## The Young's modulus, longitudinal speed of sound, mean nearest-neighbour distance and maximum zone-centre phonon frequency without LO shift of crystals that contain platinum

We calculated the Young's modulus, longitudinal speed of sound, mean nearest-neighbour distance and maximum zone-centre phonon frequency without LO shift of 8 crystals that contain platinum with MACE-MPA-0 in MACE. The table reports the results.

```json
[
  {"crystal": "CdPtPb (half-Heusler)", "Young's modulus (GPa)": 38, "longitudinal speed of sound (km/s)": 2.50, "mean nearest-neighbour distance (Å)": 2.8720, "max. phonon at Γ, no LO shift (cm⁻¹)": 98.08},
  {"crystal": "Y2Pt2SbAs (R3m)", "Young's modulus (GPa)": 89, "longitudinal speed of sound (km/s)": 4.01, "mean nearest-neighbour distance (Å)": 2.7914, "max. phonon at Γ, no LO shift (cm⁻¹)": 177.64},
  {"crystal": "Zn5Pt3 (Pmm2)", "Young's modulus (GPa)": 102, "longitudinal speed of sound (km/s)": 3.77, "mean nearest-neighbour distance (Å)": 2.6289, "max. phonon at Γ, no LO shift (cm⁻¹)": 199.16},
  {"crystal": "Al2CoPt (Heusler)", "Young's modulus (GPa)": 118, "longitudinal speed of sound (km/s)": 4.98, "mean nearest-neighbour distance (Å)": 2.5731, "max. phonon at Γ, no LO shift (cm⁻¹)": 305.03},
  {"crystal": "Fe5CuPt2 (Cmmm)", "Young's modulus (GPa)": 148, "longitudinal speed of sound (km/s)": 4.59, "mean nearest-neighbour distance (Å)": 2.6228, "max. phonon at Γ, no LO shift (cm⁻¹)": 228.74},
  {"crystal": "Al4CoPt (P4/mmm)", "Young's modulus (GPa)": 159, "longitudinal speed of sound (km/s)": 5.94, "mean nearest-neighbour distance (Å)": 2.4780, "max. phonon at Γ, no LO shift (cm⁻¹)": 374.32},
  {"crystal": "Fe5Co4Pt (P4/mmm)", "Young's modulus (GPa)": 216, "longitudinal speed of sound (km/s)": 5.70, "mean nearest-neighbour distance (Å)": 2.4902, "max. phonon at Γ, no LO shift (cm⁻¹)": 257.78},
  {"crystal": "MnNi6Pt (P4/mmm)", "Young's modulus (GPa)": 239, "longitudinal speed of sound (km/s)": 5.49, "mean nearest-neighbour distance (Å)": 2.5326, "max. phonon at Γ, no LO shift (cm⁻¹)": 240.03}
]
```

Of all crystals in the table, Al4CoPt has the highest longitudinal speed of sound, at 5.94 km/s. The lowest longitudinal speed of sound belongs to CdPtPb, at 2.50 km/s. As a rule, a higher longitudinal speed of sound goes with a smaller mean nearest-neighbour distance, though the rule need not hold for every pair. Compare Y2Pt2SbAs with Zn5Pt3. The longitudinal speed of sound is 4.01 km/s for Y2Pt2SbAs and 3.77 km/s for Zn5Pt3. The mean nearest-neighbour distance, however, is 2.7914 Å for Y2Pt2SbAs and 2.6289 Å for Zn5Pt3, so it is larger for Y2Pt2SbAs.